Computed band gaps across crystals that contain tin

Table of band gaps, calculated with SG4 in VASP, covering 7 crystals that contain tin. All crystal structures had first been relaxed with PBEsol. Mean atomic masses were taken from the formulae and are not outputs of the runs.

```json
[
  {"crystal": "Pt3Sn4", "structure": "C2/m", "band gap (eV)": 0.00, "mean atomic mass (u)": 151.44},
  {"crystal": "Pd2PtSn4", "structure": "R-3m", "band gap (eV)": 0.00, "mean atomic mass (u)": 126.11},
  {"crystal": "Pd3Sn4", "structure": "R-3m", "band gap (eV)": 0.00, "mean atomic mass (u)": 113.44},
  {"crystal": "Sr4SnPbO8", "structure": "C2/m", "band gap (eV)": 2.07, "mean atomic mass (u)": 57.46},
  {"crystal": "SnO2", "structure": "P2_1/c", "band gap (eV)": 0.53, "mean atomic mass (u)": 50.24},
  {"crystal": "Sr4GeSnO8", "structure": "C2/m", "band gap (eV)": 2.82, "mean atomic mass (u)": 47.84},
  {"crystal": "Sr4TiSnO8", "structure": "C2/m", "band gap (eV)": 3.30, "mean atomic mass (u)": 46.07}
]
```

Mean band gap: 2.73 eV for the 3 crystals that contain strontium, 0.13 eV for the rest. In crystals whose mean atomic mass is higher, the band gap is mostly smaller. Compare Sr4SnPbO8 with SnO2: Sr4SnPbO8 has the higher mean atomic mass (57.46 u against 50.24 u) but the larger band gap (2.07 eV against 0.53 eV).